## Calculated elastic constant C11, maximum zone-centre phonon frequency without LO shift and elastic constant C44 of crystals of space group P4/mmm

The table lists 18 crystals of space group P4/mmm. For each, it gives the elastic constant C11, maximum zone-centre phonon frequency without LO shift and elastic constant C44. The values were calculated with PET-OMat-S in UPET 0.3.1.

| crystal | C11 (GPa) | max. phonon at Γ, no LO shift (cm⁻¹) | C44 (GPa) |
|---|---|---|---|
| Sr2ZrTaO6 | 331 | 706.85 | 51.2 |
| TaNbC2 | 512 | 572.63 | 130.4 |
| TiAlPt2 | 215 | 326.00 | 104.7 |
| TiAl2Pt | 178 | 304.68 | 95.7 |
| Ni2CN | 323 | 290.59 | 59.2 |
| Zn2AlCu3 | 126 | 282.45 | 86.8 |
| Nb3Co12W | 313 | 261.15 | 155.6 |
| Fe3Co2Pt | 260 | 260.30 | 106.2 |
| Zn2CoAu | 152 | 215.69 | 68.0 |
| ReW3 | 489 | 201.11 | 145.3 |
| AlSnAsSe | 110 | 177.84 | 27.3 |
| BaZrGa6 | 89 | 174.26 | 35.3 |
| Y2CoAg | 123 | 173.78 | 32.9 |
| K3BaSe2I | 41 | 141.64 | 3.3 |
| MgPbBi2 | 40 | 135.25 | 9.3 |
| CuGeTeSe | 105 | 129.35 | 20.0 |
| La2GaIn | 59 | 110.22 | 33.9 |
| La2CuAu | 93 | 108.16 | 17.6 |

Maximum zone-centre phonon frequency without LO shift and elastic constant C11 tended to rise together. A higher maximum zone-centre phonon frequency without LO shift usually came with a higher elastic constant C11. TiAl2Pt went against this. Its maximum zone-centre phonon frequency without LO shift was higher than that of ReW3 (304.68 cm⁻¹ against 201.11 cm⁻¹). Yet its elastic constant C11 was lower: 178 GPa against 489 GPa.